### Point defects in crystals that contain copper: change in volume per atom and density of states near the Fermi level

The table below lists the change in volume per atom and density of states near the Fermi level of 11 point defects in crystals that contain copper, all calculated with PBEsol in the unnamed code.

```json
[
  {"crystal": "Ba2YCu3O7", "crystal structure": "Pmmm", "defect": "16.7% In", "change in volume (%)": 4.229, "DOS within 0.4 eV of the Fermi level (states/eV per atom)": 0.20},
  {"crystal": "Cu3AsS4", "crystal structure": "I-42m", "defect": "Sb-doped, cell of 32 atoms", "change in volume (%)": 2.384, "DOS within 0.4 eV of the Fermi level (states/eV per atom)": 0.33},
  {"crystal": "BaCu4As2", "crystal structure": "R-3m", "defect": "Sn-doped, cell of 28 atoms", "change in volume (%)": 2.013, "DOS within 0.4 eV of the Fermi level (states/eV per atom)": 0.32},
  {"crystal": "Nb2Al3Cu", "crystal structure": "P6_3/mmc", "defect": "8.33% Pd", "change in volume (%)": 0.313, "DOS within 0.4 eV of the Fermi level (states/eV per atom)": 0.37},
  {"crystal": "ZnCuS2", "crystal structure": "P3m1", "defect": "25% P, +2% biaxial strain in the (0001) plane", "change in volume (%)": 0.302, "DOS within 0.4 eV of the Fermi level (states/eV per atom)": 0.66},
  {"crystal": "CoCuSi2", "crystal structure": "Pmc2_1", "defect": "Ni-doped, cell of 32 atoms", "change in volume (%)": 0.284, "DOS within 0.4 eV of the Fermi level (states/eV per atom)": 0.32},
  {"crystal": "NiCuPd4Sn2", "crystal structure": "Pmmm", "defect": "12.5% Pt", "change in volume (%)": 0.254, "DOS within 0.4 eV of the Fermi level (states/eV per atom)": 0.38},
  {"crystal": "SrCuO2", "crystal structure": "P4/mmm", "defect": "8.33% Al", "change in volume (%)": 0.100, "DOS within 0.4 eV of the Fermi level (states/eV per atom)": 0.17},
  {"crystal": "Ni2CuAu3Sn2", "crystal structure": "Amm2", "defect": "Ag-doped, cell of 32 atoms", "change in volume (%)": -0.457, "DOS within 0.4 eV of the Fermi level (states/eV per atom)": 0.52},
  {"crystal": "CuAg5Sn2", "crystal structure": "Pm", "defect": "12.5% Cd", "change in volume (%)": -0.763, "DOS within 0.4 eV of the Fermi level (states/eV per atom)": 0.28},
  {"crystal": "Cu4O3", "crystal structure": "I4_1/amd", "defect": "16.7% N", "change in volume (%)": -1.097, "DOS within 0.4 eV of the Fermi level (states/eV per atom)": 0.39}
]
```

If you sort by change in volume per atom, Ba2YCu3O7 with 16.7% In comes out on top with 4.229 % and Cu4O3 with 16.7% N at the bottom with -1.097 %. There is no clear trend linking change in volume per atom and density of states near the Fermi level among the entries here.